Table of volume per atom, density and minimum direct gap for crystals that contain sulfur

This table collects calculated volume per atom, density and minimum direct gap for 19 crystals that contain sulfur, obtained with PBEsol+D3(BJ) in GPAW. The mean atomic mass is not a calculated result but follows from the formula.

| crystal | structure | mean atomic mass (u) | volume per atom (Å³) | density (g/cm³) | minimum direct gap (eV) |
|---|---|---|---|---|---|
| KLaS2 | R-3m | 60.53 | 26.88 | 3.74 | 2.64 |
| MgCdSeS | Pmm2 | 61.94 | 24.49 | 4.20 | 1.67 |
| CdHgS2 | R3m | 94.28 | 24.41 | 6.41 | 0.19 |
| CdS | zinc blende | 72.23 | 23.92 | 5.01 | 1.06 |
| Ga2SeS | P-3m1 | 62.62 | 21.92 | 4.74 | 1.22 |
| MgS | zinc blende | 28.18 | 21.92 | 2.14 | 3.46 |
| Al2SeS | P-6m2 | 41.25 | 21.91 | 3.13 | 2.21 |
| Ga2SeS | P6_3mc | 62.62 | 21.91 | 4.75 | 1.19 |
| Ga2SeS | P3m1 | 62.62 | 21.83 | 4.76 | 1.12 |
| CdPbS2 | R-3m | 95.93 | 21.69 | 7.35 | 1.04 |
| MgZn2SeS2 | P3m1 | 49.69 | 20.77 | 3.97 | 1.85 |
| GaS | R-3m | 50.89 | 20.67 | 4.09 | 1.49 |
| GaS | P6_3/mmc | 50.89 | 20.62 | 4.10 | 1.65 |
| ZnGa2S4 | I-4 | 47.58 | 19.81 | 3.99 | 2.34 |
| NaInS2 | R-3m | 50.48 | 19.76 | 4.24 | 2.05 |
| MgS2 | P6_3/mmc | 29.48 | 19.62 | 2.49 | 0.95 |
| ZnS | zinc blende | 48.72 | 18.72 | 4.32 | 2.19 |
| Mg2SeS | R-3m | 39.91 | 18.05 | 3.67 | 2.82 |
| BeS | zinc blende | 20.54 | 13.91 | 2.45 | 5.52 |

- The minimum direct gap ranges from 0.19 eV for CdHgS2 to 5.52 eV for BeS.
- Where the mean atomic mass is higher, the minimum direct gap is usually smaller.
- KLaS2 has a higher mean atomic mass than MgS2 (60.53 u against 29.48 u), yet its minimum direct gap is larger: 2.64 eV against 0.95 eV.